Below are 6 crystals of space group C2. Their shear modulus and mean nearest-neighbour distance come from LDA calculations carried out in VASP.

| crystal | shear modulus (GPa) | mean nearest-neighbour distance (Å) |
|---|---|---|
| Si3Ge3N8 | 125 | 1.754 |
| ScInSi2O7 | 69 | 1.710 |
| Si2CO6 | 61 | 1.479 |
| Au4S3O3 | 28 | 2.105 |
| In4SeS5 | 24 | 2.544 |
| SiGeSe2S2 | 16 | 2.196 |

Crystals with a higher shear modulus mostly have a smaller mean nearest-neighbour distance. Si3Ge3N8 and Si2CO6 go against this tendency: Si3Ge3N8 has the higher shear modulus (125 GPa against 61 GPa), yet its mean nearest-neighbour distance, 1.754 Å, is larger than that of Si2CO6, 1.479 Å. Si3Ge3N8 has the highest shear modulus in the table, 125 GPa, and SiGeSe2S2 the lowest, 16 GPa. The 3 crystals that contain sulfur have a mean shear modulus of 23 GPa, the others one of 85 GPa.